### A computational survey of band gap and mean nearest-neighbour distance in crystals of space group P2_1/c

For 10 crystals of space group P2_1/c, the band gap and mean nearest-neighbour distance given below were computed with the unnamed plane-wave code at the PBE level. The mean atomic mass is fixed by the chemical formula and therefore does not depend on the calculations.

```
crystal    band gap (eV)  mean nearest-neighbour distance (Å)  mean atomic mass (u)
HfSe2              0.564                               2.6693                   112
HfS2               0.931                               2.5400                    81
K2SnBr6            1.809                               2.8216                    75
HfO2               4.040                               2.0865                    70
LiLa2RuO6          0.390                               2.0712                    48
NbRuO4             0.000                               1.9923                    43
ZnGeN2             1.475                               1.9105                    42
CoP2               0.480                               2.2123                    40
Al9Co2             0.000                               2.4381                    33
ScAl2GaO6          2.619                               1.8491                    26
```

Among the crystals considered, K2SnBr6 has the largest mean nearest-neighbour distance (2.8216 Å), while ScAl2GaO6 has the smallest (1.8491 Å). The mean nearest-neighbour distance generally follows the mean atomic mass, being larger in crystals whose mean atomic mass is higher. A counterexample is given by LiLa2RuO6 and Al9Co2. With a mean atomic mass of 48 u, LiLa2RuO6 exceeds Al9Co2 (33 u) in this respect, but its mean nearest-neighbour distance, 2.0712 Å, is smaller than the 2.4381 Å found for Al9Co2.

The band gaps reported here, being computed with PBE, are likely to be smaller than measured ones.